Calculations with HSE06, carried out in the unnamed plane-wave code, yielded the Young's modulus, elastic constant C11 and elastic constant C12 of the 18 crystals of three elements shown in the table. The column of mean atomic mass is taken from the formulae and does not depend on the calculations.

```json
[
  {"crystal": "TiMo3N4 (P-3m1)", "mean atomic mass (u)": 49, "Young's modulus (GPa)": 571.4, "C11 (GPa)": 633, "C12 (GPa)": 239.65},
  {"crystal": "LiIr2Si (Heusler)", "mean atomic mass (u)": 105, "Young's modulus (GPa)": 378.7, "C11 (GPa)": 516, "C12 (GPa)": 135.69},
  {"crystal": "InIrO4 (I4_1md)", "mean atomic mass (u)": 62, "Young's modulus (GPa)": 195.2, "C11 (GPa)": 412, "C12 (GPa)": 44.34},
  {"crystal": "LiCo2Si (Heusler)", "mean atomic mass (u)": 38, "Young's modulus (GPa)": 350.8, "C11 (GPa)": 377, "C12 (GPa)": 107.18},
  {"crystal": "Ti3AlC (Pm-3m)", "mean atomic mass (u)": 37, "Young's modulus (GPa)": 288.9, "C11 (GPa)": 363, "C12 (GPa)": 75.59},
  {"crystal": "ZnSnO3 (R3c)", "mean atomic mass (u)": 46, "Young's modulus (GPa)": 225.4, "C11 (GPa)": 339, "C12 (GPa)": 156.06},
  {"crystal": "MgTiN2 (P3m1)", "mean atomic mass (u)": 25, "Young's modulus (GPa)": 120.6, "C11 (GPa)": 318, "C12 (GPa)": 203.04},
  {"crystal": "HfTiAl4 (F-43m)", "mean atomic mass (u)": 56, "Young's modulus (GPa)": 239.0, "C11 (GPa)": 271, "C12 (GPa)": 49.36},
  {"crystal": "Sc3CuO (Pm-3m)", "mean atomic mass (u)": 43, "Young's modulus (GPa)": 195.3, "C11 (GPa)": 210, "C12 (GPa)": 58.57},
  {"crystal": "Zr2N2O (I4/mmm)", "mean atomic mass (u)": 45, "Young's modulus (GPa)": 118.9, "C11 (GPa)": 200, "C12 (GPa)": 134.55},
  {"crystal": "MgSc3O (Pm-3m)", "mean atomic mass (u)": 35, "Young's modulus (GPa)": 167.7, "C11 (GPa)": 163, "C12 (GPa)": 55.05},
  {"crystal": "ZrTiCu (P4/nmm)", "mean atomic mass (u)": 68, "Young's modulus (GPa)": 128.0, "C11 (GPa)": 155, "C12 (GPa)": 107.20},
  {"crystal": "ZrTiAg (P4/nmm)", "mean atomic mass (u)": 82, "Young's modulus (GPa)": 125.8, "C11 (GPa)": 149, "C12 (GPa)": 109.63},
  {"crystal": "InNiSn (I4/mmm)", "mean atomic mass (u)": 97, "Young's modulus (GPa)": 117.7, "C11 (GPa)": 144, "C12 (GPa)": 62.34},
  {"crystal": "La3InO (Pm-3m)", "mean atomic mass (u)": 110, "Young's modulus (GPa)": 106.5, "C11 (GPa)": 129, "C12 (GPa)": 41.81},
  {"crystal": "La3ScO (Pm-3m)", "mean atomic mass (u)": 96, "Young's modulus (GPa)": 79.7, "C11 (GPa)": 91, "C12 (GPa)": 40.88},
  {"crystal": "CoPtH6 (R-3)", "mean atomic mass (u)": 33, "Young's modulus (GPa)": 76.2, "C11 (GPa)": 87, "C12 (GPa)": 19.58},
  {"crystal": "CaAl2Te4 (P-42m)", "mean atomic mass (u)": 86, "Young's modulus (GPa)": 16.7, "C11 (GPa)": 38, "C12 (GPa)": 32.93}
]
```

With 633 GPa, the elastic constant C11 of TiMo3N4 is the highest in the table. That of CaAl2Te4, 38 GPa, is the lowest. A general tendency is observed for the elastic constant C11 and the Young's modulus to rise together. An exception is formed by InIrO4 and HfTiAl4: InIrO4 has the higher elastic constant C11 (412 GPa against 271 GPa), yet its Young's modulus is lower (195.2 GPa against 239.0 GPa). A mean elastic constant C11 of 384 GPa is found for the 3 crystals that contain nitrogen. The others average 230 GPa.